Point defects in crystals that contain phosphorus: distance to the site's neighbours and change in volume per atom

Here are 8 point defects in crystals that contain phosphorus. The columns show distance to the site's neighbours and change in volume per atom. These are calculated values. The method is PET-OMAD-S, and the program is UPET 0.3.1.

| crystal | crystal structure | defect | mean distance to neighbours (Å) | change in volume (%) |
|---|---|---|---|---|
| GaAlP2 | R3m | 14.3% Si | 2.282 | -0.734 |
| MgSiP2 | I-42d | Ga-doped, cell of 64 atoms | 2.334 | 0.520 |
| CdP2 | Pna2_1 | 12.5% Au | 2.429 | -1.701 |
| AlGa4As4P | R3m | S-doped, cell of 30 atoms | 2.457 | -0.475 |
| Al2GaInP4 | Pm | 25% Ge | 2.493 | 3.024 |
| InP | zinc blende | 12.5% Sn | 2.553 | 0.553 |
| Ga6Sb2As3P | Pmm2 | 16.7% Sn | 2.686 | 5.034 |
| YCuAsP | P4/nmm | 25% Pb | 2.919 | 3.885 |

Among these crystals, Ga6Sb2As3P with 16.7% Sn has the largest change in volume per atom. CdP2 with 12.5% Au has the smallest one. There is a trend here. Where the change in volume per atom is larger, the distance to the site's neighbours is mostly larger as well.

Not every pair fits. GaAlP2 with 14.3% Si has the larger change in volume per atom, -0.734 % compared with -1.701 % for CdP2 with 12.5% Au. Its distance to the site's neighbours, 2.282 Å, is smaller than the 2.429 Å of CdP2 with 12.5% Au. Group the crystals by whether they contain arsenic. The 3 that do average 2.815 % in change in volume per atom. The others average 0.332 %.